Computed minimum optical phonon frequency, maximum zone-centre phonon frequency without LO shift and isotopically pure lattice thermal conductivity at 300 K of crystals that contain lithium

For 17 crystals that contain lithium, the minimum optical phonon frequency, maximum zone-centre phonon frequency without LO shift and isotopically pure lattice thermal conductivity at 300 K were calculated with PET-OMat-S, using UPET, and are given in the following table. Mean atomic masses are included for reference. They are fixed by the formula and are not calculated quantities.

```
crystal	structure	min. optical phonon at Γ (cm⁻¹)	max. phonon at Γ, no LO shift (cm⁻¹)	lattice thermal conductivity at 300 K, single isotopes (W/(m K))	mean atomic mass (u)
LiMgSb	P6_3mc	55.28	267.19	3.1	51.00
NaLi2LaBi2	P-3m1	62.39	318.16	2.2	98.96
BaCaLi2Bi2	P-3m1	58.32	329.17	2.2	101.54
NaLi2LaSb2	P-3m1	86.14	334.71	2.8	69.88
NaLi2P	Heusler	180.48	339.09	2.2	16.96
LiIrS2	P-3m1	156.29	341.22	12.3	65.82
BaCaLi2Sb2	P-3m1	67.83	346.59	2.1	72.47
LiZnP	half-Heusler	224.24	360.68	7.7	34.43
NaLi2LaP2	P-3m1	108.78	387.39	2.1	39.62
Li6SeS2	I4/mmm	115.34	466.72	6.5	20.53
LiZnPS4	I-4	82.44	525.03	4.2	33.08
LiBePS4	I-4	110.77	554.87	7.2	25.02
LiPbBO4	I-4	158.12	875.24	6.7	41.28
LiSnBO4	I-4	187.28	886.75	8.0	28.64
LiGeBO4	I-4	222.73	893.38	18.0	22.05
LiSiBO4	I-4	254.80	970.96	21.8	15.69
Li2CN2	I4/mmm	285.35	2041.96	13.9	10.78
```

The isotopically pure lattice thermal conductivity at 300 K decreases throughout the series LiSiBO4 21.8 W/(m K), LiGeBO4 18.0 W/(m K), LiSnBO4 8.0 W/(m K), LiPbBO4 6.7 W/(m K), whose members differ only by one element descending its group. The minimum optical phonon frequency and the isotopically pure lattice thermal conductivity at 300 K tend to rise together across the table. Of NaLi2LaP2 and LiMgSb, it is NaLi2LaP2 that has the higher minimum optical phonon frequency (108.78 cm⁻¹, against 55.28 cm⁻¹ for LiMgSb). Its isotopically pure lattice thermal conductivity at 300 K, however, is lower: 2.1 W/(m K) against 3.1 W/(m K). A further exception is NaLi2P, whose minimum optical phonon frequency of 180.48 cm⁻¹ is higher than the 82.44 cm⁻¹ of LiZnPS4, while its isotopically pure lattice thermal conductivity at 300 K of 2.2 W/(m K) is lower than that of LiZnPS4 (4.2 W/(m K)).